Table of band gaps for crystals that contain oxygen

Here are band gaps for 6 crystals that contain oxygen. The calculations used r2SCAN and were carried out in the unnamed code. The structures used here come from an earlier relaxation with PBE. The column of mean atomic mass comes from the chemical formula alone.

```json
[
  {"crystal": "Tl2CuPb2O6", "structure": "I4/mmm", "band gap (eV)": 0.000, "mean atomic mass (u)": 89.34},
  {"crystal": "Li7BiO6", "structure": "R3", "band gap (eV)": 2.374, "mean atomic mass (u)": 25.25},
  {"crystal": "TiWO5", "structure": "I4mm", "band gap (eV)": 1.047, "mean atomic mass (u)": 44.53},
  {"crystal": "TiRuPb2O6", "structure": "Fm-3m", "band gap (eV)": 0.000, "mean atomic mass (u)": 65.93},
  {"crystal": "Ti2Sn3O10", "structure": "Cmmm", "band gap (eV)": 2.099, "mean atomic mass (u)": 40.79},
  {"crystal": "Zn3GeO4", "structure": "R3m", "band gap (eV)": 0.567, "mean atomic mass (u)": 41.60}
]
```

A larger band gap tends to go with a lower mean atomic mass. Compare TiWO5 with Zn3GeO4. The band gap of TiWO5, 1.047 eV, is larger than the 0.567 eV of Zn3GeO4. The mean atomic mass of TiWO5, 44.53 u, is higher than the 41.60 u of Zn3GeO4. This goes against the tendency.